This table lists the ionisation energy, surface energy, electron affinity and band gap of 11 films that contain sodium. All values were calculated with r2SCAN in VASP 6.6.1.

| crystal | crystal structure | film | ionisation energy (eV) | surface energy (J/m²) | electron affinity (eV) | band gap (eV) |
|---|---|---|---|---|---|---|
| NaS(11-20) | P6_3/mmc | 4.5 Å | 3.99 | 0.4 | 1.8 | 2.20 |
| NaCoO2(11-20) | R-3m | 8.7 Å | 3.68 | 2.0 | 3.2 | 0.50 |
| Na4SeS(101) | P4/mmm | 11.5 Å | 4.17 | 0.3 | 1.3 | 2.82 |
| Na3Sb(0001) | P6_3/mmc | 14.3 Å | 2.89 | 0.3 | 1.9 | 1.03 |
| NaSnP(11-20) | P6_3mc | 3.9 Å | 3.94 | 0.5 | 3.0 | 0.96 |
| NaCuSe(100) | P4/nmm | 10.1 Å | 3.59 | 0.5 | 3.1 | 0.52 |
| Na2Se(110) | antifluorite | 4.8 Å | 4.56 | 0.4 | 1.9 | 2.65 |
| NaH(001) | rock salt | 14.3 Å | 4.43 | 0.3 | 0.6 | 3.84 |
| NaAlSi(100) | P4/nmm | 12.3 Å | 3.45 | 0.7 | 3.3 | 0.17 |
| NaCrS2(11-20) | R-3m | 8.8 Å | 4.54 | 1.0 | 4.1 | 0.45 |
| Na2S(111) | antifluorite | 7.5 Å | 4.18 | 0.3 | 1.2 | 2.97 |

Start with the extremes. NaCrS2(11-20) has the largest electron affinity in the table, at 4.1 eV. NaH(001) has the smallest, at 0.6 eV. Now compare band gap and electron affinity. Crystals with a larger band gap mostly have a smaller electron affinity. This is a tendency, not a strict rule. Not every pair follows the trend. For Na2Se(110) the band gap is 2.65 eV and the electron affinity is 1.9 eV. For NaS(11-20) they are 2.20 eV and 1.8 eV. So Na2Se(110) has the larger band gap, but its electron affinity is larger.